Listed here are minimum direct gaps for 12 crystals of four elements. They were obtained from calculations with the unnamed plane-wave code at the RS-DDH level. The calculations were performed on structures previously relaxed with r2SCAN. The column of mean atomic mass is included for reference and is determined by composition alone.

\begin{tabular}{lrr}
\hline
crystal & minimum direct gap (eV) & mean atomic mass (u) \\
\hline
Sc2SiSnO7 (Cm) & 7.0 & 32 \\
Sc2TiSnO7 (Cm) & 6.9 & 33 \\
Sc2GeSnO7 (Cm) & 6.4 & 36 \\
HfZn2SiO6 (R3) & 6.0 & 43 \\
Ba2CuO2F (R-3m) & 4.9 & 65 \\
Zn2SiSnO6 (R3) & 4.8 & 37 \\
NaGaSnS4 (I-4) & 4.0 & 49 \\
LiGaSnS4 (I-4) & 3.8 & 46 \\
GaAgSnS4 (I-4) & 2.7 & 61 \\
AlGa3As2P2 (R3m) & 1.9 & 56 \\
GaAuSnS4 (I-4) & 1.8 & 73 \\
AlIn3As2P2 (R3m) & 1.1 & 73 \\
\hline
\end{tabular}

Sc2SiSnO7 has the largest minimum direct gap in this set (7.0 eV). The smallest value is that of AlIn3As2P2 (1.1 eV). The minimum direct gap and the mean atomic mass broadly move in opposite directions: a larger minimum direct gap usually comes with a lower mean atomic mass. A counterexample is Ba2CuO2F against LiGaSnS4: its minimum direct gap is larger (4.9 eV against 3.8 eV), but its mean atomic mass of 65 u is higher than the 46 u of LiGaSnS4. The mean minimum direct gap is 6.0 eV over the 6 crystals that contain oxygen and 2.5 eV over all other entries.